We calculated the elastic constant C11, mean nearest-neighbour distance and elastic constant C12 of 8 crystals that contain ruthenium with MACE-MPA-0 as implemented in MACE, and the table that follows reports the values obtained.

| crystal | C11 (GPa) | mean nearest-neighbour distance (Å) | C12 (GPa) |
|---|---|---|---|
| K2HfRuO6 (Fm-3m) | 310 | 2.1420 | 71 |
| Co2RuSi6 (P-3m1) | 230 | 2.3265 | 141 |
| Co3Ni2Ru (P3m1) | 365 | 2.4848 | 161 |
| MnNi9PtRu (P4mm) | 289 | 2.5330 | 164 |
| AlCu2Ru (P4/mmm) | 134 | 2.5650 | 159 |
| MnNiRuGe (F-43m) | 224 | 2.5739 | 192 |
| SrTaRu2Si2 (P4mm) | 169 | 2.5861 | 65 |
| Ru2Ge3 (I4/mmm) | 133 | 2.6148 | 138 |

Across this table, the elastic constant C12 and the elastic constant C11 show no clear relation to each other. If only the 3 crystals that contain nickel are considered, the average elastic constant C12 is 172 GPa, whereas the other crystals give an average of 115 GPa. The calculated elastic constant C12 reaches its largest value for MnNiRuGe, namely 192 GPa, and its smallest for SrTaRu2Si2, namely 65 GPa. For Co3Ni2Ru the elastic constant C12 is 161 GPa and for AlCu2Ru it is 159 GPa, so the two hardly differ, yet the elastic constant C11 amounts to 365 GPa in the first case and 134 GPa in the second.